Below, 13 point defects in crystals that contain selenium are compared by their substitution energy and change in volume per atom, each calculated with optB88-vdW as implemented in CP2K 2026.2.

```
crystal       crystal structure                      defect  substitution energy (eV)  change in volume (%)
Hf2SeS3                    P3m1  In-doped, cell of 24 atoms                     4.613                   0.1
WMoTeSe3                     Cm  Sb-doped, cell of 24 atoms                     1.984                   1.2
Cd3Hg2Te3Se2                R3m  Sb-doped, cell of 30 atoms                     1.615                  −0.2
Hf2TeSe2S                  P3m1  Sb-doped, cell of 24 atoms                     1.298                  −0.5
TaWTe2Se2                  P3m1  Cl-doped, cell of 24 atoms                     0.338                  −1.3
PtSn2Se5S                  P3m1   I-doped, cell of 36 atoms                     0.322                   2.3
PdTeSe                     P3m1   S-doped, cell of 27 atoms                    −0.093                  −0.7
Sb2TeSe2                    R3m   S-doped, cell of 35 atoms                    −0.160                  −0.5
PtSnSe4                   P-3m1  Ga-doped, cell of 24 atoms                    −0.171                  −3.6
PbSe                  rock salt   S-doped, cell of 32 atoms                    −0.202                  −0.6
SnSe2                 CdI2 type  Rh-doped, cell of 27 atoms                    −0.385                  −3.9
HfTaSe4                   P-3m1   S-doped, cell of 24 atoms                    −0.692                  −0.8
W3MoTe4Se4                   Pm  Cl-doped, cell of 24 atoms                    −1.045                  −2.0
```

The substitution energy and the change in volume per atom tend to rise together, with a higher substitution energy generally accompanied by a larger change in volume per atom. Sb-doped Cd3Hg2Te3Se2 does not fit this tendency: its substitution energy is higher than that of I-doped PtSn2Se5S (1.615 eV against 0.322 eV), yet its change in volume per atom is smaller (−0.2 % against 2.3 %).

Cl-doped TaWTe2Se2 and S-doped Sb2TeSe2 also go against the tendency. With 0.338 eV, Cl-doped TaWTe2Se2 has the higher substitution energy of the two (S-doped Sb2TeSe2: −0.160 eV), but its change in volume per atom of −1.3 % is smaller than the −0.5 % found for S-doped Sb2TeSe2. Among these crystals, I-doped PtSn2Se5S has the largest change in volume per atom at 2.3 %, while Rh-doped SnSe2 has the smallest at −3.9 %. Each defect is treated as neutral, and its energy is for atoms exchanged with the pure elements.